# Overview of the calculated mean nearest-neighbour distance, transverse speed of sound and formation energy of crystals of four elements

The table reports mean nearest-neighbour distance, transverse speed of sound and formation energy for 16 crystals of four elements. These values were not measured but calculated, with SevenNet-0 in SevenNet.

| crystal | mean nearest-neighbour distance (Å) | transverse speed of sound (km/s) | formation energy (eV/atom) |
|---|---|---|---|
| SrCa3In2Pd4 (P1) | 2.88 | 1.6 | -0.70 |
| AlAgRhRu (F-43m) | 2.69 | 1.1 | -0.07 |
| ZnCd3Te3Se (R3m) | 2.67 | 1.3 | -0.52 |
| Li3LaAsP (P3m1) | 2.66 | 2.9 | -1.02 |
| Ba3Sr2CaO6 (P-62m) | 2.60 | 2.4 | -2.58 |
| AlGaCoRu (P4mm) | 2.51 | 2.7 | -0.51 |
| MgZnIn4S8 (F-43m) | 2.50 | 2.1 | -0.70 |
| TaNbCN (Pmm2) | 2.26 | 3.4 | -0.59 |
| Al4GaB3As8 (Cm) | 2.25 | 2.7 | -0.12 |
| Zr2Hf2NbN5 (R3m) | 2.25 | 3.0 | -1.60 |
| HfTiRuN3 (Imm2) | 2.08 | 2.4 | -1.07 |
| AlB4Sb4N (R3m) | 2.08 | 2.4 | 0.15 |
| Lu2YAlO6 (R-3) | 2.04 | 3.1 | -3.38 |
| YAl2InN4 (P-42m) | 2.02 | 3.5 | -0.94 |
| NaLiAl2O4 (C222_1) | 1.87 | 4.0 | -2.68 |
| ZrHfGe2O8 (Pm) | 1.86 | 2.7 | -2.47 |

The transverse speed of sound is highest for NaLiAl2O4 (4.0 km/s) and lowest for AlAgRhRu (1.1 km/s). An inverse relation between transverse speed of sound and mean nearest-neighbour distance is seen: the crystals with a higher transverse speed of sound mostly show a smaller mean nearest-neighbour distance. The tendency does not hold for Li3LaAsP and HfTiRuN3. With a transverse speed of sound of 2.9 km/s, Li3LaAsP exceeds HfTiRuN3 (2.4 km/s), but its mean nearest-neighbour distance, 2.66 Å, is larger than that of HfTiRuN3, 2.08 Å.